## Films that contain niobium: work function and density of states near the Fermi level

This screening covers 9 films that contain niobium. For each crystal, the work function and density of states near the Fermi level were computed at the PBE level using CP2K. The geometries used here come from an earlier relaxation with LDA.

```
crystal,crystal structure,film,work function (eV),DOS within 0.2 eV of the Fermi level (states/eV per atom)
TaNb2CN2(010),Immm,8.8 Å,3.4,0.463
NbNiSi(110),half-Heusler,3.9 Å,4.4,1.219
NbW2CN2(11-20),P-6m2,5.8 Å,4.5,0.488
NbWCN(010),Cm,8.7 Å,4.2,0.517
NbW(010),Cmmm,6.7 Å,4.7,0.976
NbC(001),rock salt,4.4 Å,3.4,0.340
NbAlN2(11-20),R-3m,8.6 Å,3.6,0.204
Ta2NbC3(10-10),P-3m1,5.4 Å,4.4,0.348
TaNbWC3(110),I4mm,6.6 Å,3.8,0.465
```

Of all crystals listed, NbNiSi(110) has the highest density of states near the Fermi level (1.219 states/eV per atom). NbAlN2(11-20) has the lowest density of states near the Fermi level (0.204 states/eV per atom). Crystals with a larger work function tend to have a higher density of states near the Fermi level. The trend is not strict. An example against the trend is Ta2NbC3(10-10). Its work function of 4.4 eV exceeds the 3.8 eV of TaNbWC3(110). Its density of states near the Fermi level of 0.348 states/eV per atom is nonetheless lower than that of TaNbWC3(110), which is 0.465 states/eV per atom. 6 crystals in the table contain carbon. Their mean density of states near the Fermi level is 0.437 states/eV per atom. The remaining crystals average 0.800 states/eV per atom.